A table of density, formation energy and volume per atom for crystals of three elements

Below you will find 9 crystals of three elements. Their density, formation energy and volume per atom were calculated with PET-OMat-S, and UPET was the program used. Keep in mind that the mean atomic mass needs no calculation of this kind, since the formula already fixes it.

| crystal | mean atomic mass (u) | density (g/cm³) | formation energy (eV/atom) | volume per atom (Å³) |
|---|---|---|---|---|
| Ga6Si2B (P-62m) | 54 | 5.422 | 0.335 | 16.515 |
| Nb3Co12W (P4/mmm) | 73 | 10.143 | −0.131 | 11.969 |
| Ti3NbMn4 (Fmmm) | 57 | 6.980 | −0.266 | 13.568 |
| Ta2SeC (Imm2) | 113 | 12.833 | −0.311 | 14.650 |
| Cd3TeSe2 (I4/mmm) | 104 | 6.750 | −0.396 | 25.537 |
| BaCo2As2 (I4/mmm) | 81 | 6.728 | −0.612 | 19.994 |
| Mg5CdTe6 (P31m) | 83 | 3.971 | −0.811 | 34.828 |
| MgCd2Se3 (Cc) | 81 | 4.662 | −0.833 | 28.856 |
| HfNb2N3 (P4/mmm) | 68 | 9.951 | −1.230 | 11.301 |

Looking down the column, Mg5CdTe6 has the largest volume per atom in the table (34.828 Å³), while HfNb2N3 has the smallest (11.301 Å³). As a general pattern, the volume per atom tends to be smaller where the density is higher. Some crystals may not follow it. Not every pair follows it. Compare Ta2SeC and HfNb2N3: the density of Ta2SeC is 12.833 g/cm³, that of HfNb2N3 is 9.951 g/cm³, but for the volume per atom we find 14.650 Å³ for Ta2SeC and 11.301 Å³ for HfNb2N3, so the volume per atom of Ta2SeC is larger. Since density is mean atomic mass divided by volume per atom, a larger volume can be outweighed by heavier atoms. That is what happens for Ta2SeC: its mean atomic mass is 113 u, against 68 u for HfNb2N3, so it ends up denser despite its larger volume per atom. Splitting the table into two groups helps. Those that contain cadmium, 3 crystals in all, average 29.740 Å³ in volume per atom, compared with 14.666 Å³ for the rest.